Minimum direct gap, formation energy and volume per atom of crystals that contain mercury

The minimum direct gap, formation energy and volume per atom shown for the following 14 crystals that contain mercury were obtained by calculation, with PBEsol as the method and VASP as the code. The mean atomic mass comes from the formula of each crystal rather than from the calculations.

| crystal | structure | mean atomic mass (u) | minimum direct gap (eV) | formation energy (eV/atom) | volume per atom (Å³) |
|---|---|---|---|---|---|
| MgHgAs2O7 | C2 | 44 | 1.7 | -1.3943 | 12.84 |
| Hg2SiH2O5 | Imm2 | 51 | 1.1 | -1.2400 | 14.50 |
| AlGaHgO4 | R3m | 52 | 0.5 | -1.7260 | 11.40 |
| Na2HgS2 | I4/mmm | 62 | 1.8 | -0.7506 | 25.64 |
| Zn3Cd2HgS6 | P3m1 | 68 | 0.7 | -0.6066 | 22.05 |
| Cs4ZnHgCl8 | Pm | 77 | 3.1 | -1.6045 | 34.26 |
| CaZrHg2S4 | Pc | 83 | 1.0 | -1.0374 | 23.26 |
| Zn3Hg3SeS5 | P3m1 | 86 | 0.3 | -0.4451 | 22.77 |
| CdHgS2 | Pmn2_1 | 94 | 0.2 | -0.3941 | 25.17 |
| Zn3HgTe3S | Pmm2 | 101 | 0.5 | -0.3749 | 27.16 |
| Zn3Cd2HgTe6 | P3m1 | 116 | 0.3 | -0.3212 | 31.11 |
| Cu2HgI4 | P-42m | 119 | 0.4 | -0.3846 | 32.11 |
| Cs2HgSe2 | Pbam | 125 | 1.9 | -0.8700 | 39.89 |
| ZnCd2HgTe4 | Pm | 125 | 0.3 | -0.3059 | 32.66 |

- The minimum direct gap is largest for Cs4ZnHgCl8 and smallest for CdHgS2, with values of 3.1 eV and 0.2 eV.
- Crystals with a larger minimum direct gap tend to have a lower formation energy.
- One exception is Na2HgS2. Its minimum direct gap of 1.8 eV is larger than the 0.5 eV of AlGaHgO4, but its formation energy, -0.7506 eV/atom, is higher than that of AlGaHgO4, -1.7260 eV/atom.
- Of the crystals listed, 4 contain cadmium. Their mean minimum direct gap is 0.4 eV, compared with 1.2 eV for the others.